## Crystals that contain oxygen: calculated volume per atom and minimum direct gap

The table lists the volume per atom and minimum direct gap of 9 crystals that contain oxygen, calculated with r2SCAN+rVV10 in VASP.

```
crystal,structure,volume per atom (Å³),minimum direct gap (eV)
BaSc2B2O7,R32,17.65,4.46
Ge3SO6,Cmcm,14.34,3.19
LaLuAl2O6,P4/mmm,10.24,4.20
K3AuO,Pm-3m,27.90,0.71
SrTi2PbO6,P4/mmm,11.98,2.43
Ba2ZnWO6,Fm-3m,13.30,3.42
LaNbO4,P-4m2,12.63,2.28
NaLiTa2O6,Amm2,12.25,3.38
Sr2ZrTiO6,Pmm2,13.18,3.21
```

Within this table, the minimum direct gap cannot be read from the volume per atom.